### Crystals of three elements and their calculated effective hole mass, linear thermal expansion coefficient at 300 K and static permittivity

The table below lists the effective hole mass, linear thermal expansion coefficient at 300 K and static permittivity of 6 crystals of three elements, calculated with PBEsol in Quantum ESPRESSO 7.5.

| crystal | structure | hole mass (mₑ) | linear thermal expansion at 300 K (×10⁻⁶/K) | static relative permittivity |
|---|---|---|---|---|
| Rb4IBr3 | Pm-3m | 1.18 | 42.6 | 5.82 |
| Si2N2O | Cmc2_1 | 2.38 | 1.4 | 6.28 |
| Ba3SrCl8 | Pm-3m | 1.11 | 21.7 | 7.65 |
| Li8TeS3 | Pm-3m | 0.60 | 24.5 | 8.19 |
| HfSiO4 | I4_1/amd | 2.36 | 2.8 | 11.73 |
| Si3GeO8 | Immm | 1.26 | 4.8 | 12.00 |

There is a general tendency for the linear thermal expansion coefficient at 300 K to be smaller in crystals whose effective hole mass is larger, with some departures. Compare Rb4IBr3 with Ba3SrCl8. The effective hole mass is 1.18 mₑ for Rb4IBr3 and 1.11 mₑ for Ba3SrCl8, so it is larger for Rb4IBr3, yet the linear thermal expansion coefficient at 300 K of Rb4IBr3, 42.6 ×10⁻⁶/K, is larger than the 21.7 ×10⁻⁶/K of Ba3SrCl8. Averaged over the 3 crystals that contain oxygen, the linear thermal expansion coefficient at 300 K is 3.0 ×10⁻⁶/K. For the rest of the table the mean is 29.6 ×10⁻⁶/K. The linear thermal expansion coefficient at 300 K ranges from 1.4 ×10⁻⁶/K for Si2N2O to 42.6 ×10⁻⁶/K for Rb4IBr3.